### Films that contain nickel: mean nearest-neighbour distance, density of states near the Fermi level and surface energy

This section reports mean nearest-neighbour distance, density of states near the Fermi level and surface energy of 12 films that contain nickel, computed with PBE in Quantum ESPRESSO.

<table>
<tr><th>crystal</th><th>crystal structure</th><th>film</th><th>mean nearest-neighbour distance (Å)</th><th>DOS within 0.2 eV of the Fermi level (states/eV per atom)</th><th>surface energy (J/m²)</th></tr>
<tr><td>NiPd(100)</td><td>C2/m</td><td>17.4 Å</td><td>2.543</td><td>1.63</td><td>1.5</td></tr>
<tr><td>NiRu(101)</td><td>P4/mmm</td><td>4.2 Å</td><td>2.477</td><td>1.43</td><td>1.9</td></tr>
<tr><td>Ni2CuIr(110)</td><td>Pmmm</td><td>4.2 Å</td><td>2.527</td><td>1.40</td><td>1.9</td></tr>
<tr><td>NiMo(101)</td><td>P4/nmm</td><td>10.9 Å</td><td>2.511</td><td>1.24</td><td>2.6</td></tr>
<tr><td>Fe3Ni2(110)</td><td>I4/mmm</td><td>5.3 Å</td><td>2.473</td><td>1.07</td><td>2.4</td></tr>
<tr><td>CoNiSiGe(110)</td><td>Pmm2</td><td>4.5 Å</td><td>2.323</td><td>0.89</td><td>1.0</td></tr>
<tr><td>MnNi(110)</td><td>CsCl type</td><td>4.1 Å</td><td>2.447</td><td>0.62</td><td>1.7</td></tr>
<tr><td>SrNi2Ge2(100)</td><td>I4/mmm</td><td>4.2 Å</td><td>2.456</td><td>0.61</td><td>0.9</td></tr>
<tr><td>NiPdTeSe(11-20)</td><td>P3m1</td><td>5.9 Å</td><td>2.466</td><td>0.59</td><td>0.4</td></tr>
<tr><td>CoNi2Si6(001)</td><td>Immm</td><td>5.7 Å</td><td>2.320</td><td>0.51</td><td>1.4</td></tr>
<tr><td>LiInCdNi(110)</td><td>F-43m</td><td>6.8 Å</td><td>2.718</td><td>0.50</td><td>0.8</td></tr>
<tr><td>AlNi2As(010)</td><td>Pmc2_1</td><td>17.0 Å</td><td>2.358</td><td>0.48</td><td>1.0</td></tr>
</table>

In this table the density of states near the Fermi level is highest for NiPd(100) and lowest for AlNi2As(010), with values of 1.63 states/eV per atom and 0.48 states/eV per atom. A higher density of states near the Fermi level mostly goes with a higher surface energy in this set.

A counterexample is NiPd(100) against Fe3Ni2(110): its density of states near the Fermi level is higher (1.63 states/eV per atom against 1.07 states/eV per atom), but its surface energy of 1.5 J/m² is lower than the 2.4 J/m² of Fe3Ni2(110). One more exception is given by NiPdTeSe(11-20) and AlNi2As(010). Although the density of states near the Fermi level of NiPdTeSe(11-20) is higher (0.59 states/eV per atom compared with 0.48 states/eV per atom), the surface energy of NiPdTeSe(11-20) is lower (0.4 J/m² compared with 1.0 J/m²).